# Minimum direct gaps of crystals that contain oxygen

Here are the minimum direct gaps of 8 crystals that contain oxygen, as obtained from TPSS calculations with VASP 6.6.1. The crystal structures were relaxed with PBE beforehand, and these calculations use those geometries. Unlike the other columns, the mean atomic mass comes from the formula, not from the calculations.

| crystal | structure | mean atomic mass (u) | minimum direct gap (eV) |
|---|---|---|---|
| CuBiSeO | P4/nmm | 91.87 | 0.35 |
| TaSbO4 | Cmmm | 61.12 | 1.06 |
| In2O3 | Pnma | 55.53 | 0.44 |
| TaAsO4 | Cmmm | 53.31 | 1.28 |
| ZrHf2TiO8 | C222 | 52.01 | 3.08 |
| HfSiO4 | P6_3mc | 45.10 | 5.12 |
| Ga2O3 | R-3c | 37.49 | 2.67 |
| ScGaO3 | R-3 | 32.54 | 4.50 |

CuBiSeO sits at the low end with a minimum direct gap of 0.35 eV, and HfSiO4 at the high end with 5.12 eV. The minimum direct gap and the mean atomic mass tend to move in opposite directions in this table. The trend breaks for TaSbO4 and In2O3. Although TaSbO4 has the larger minimum direct gap of the two (1.06 eV and 0.44 eV), its mean atomic mass is higher, at 61.12 u against 55.53 u.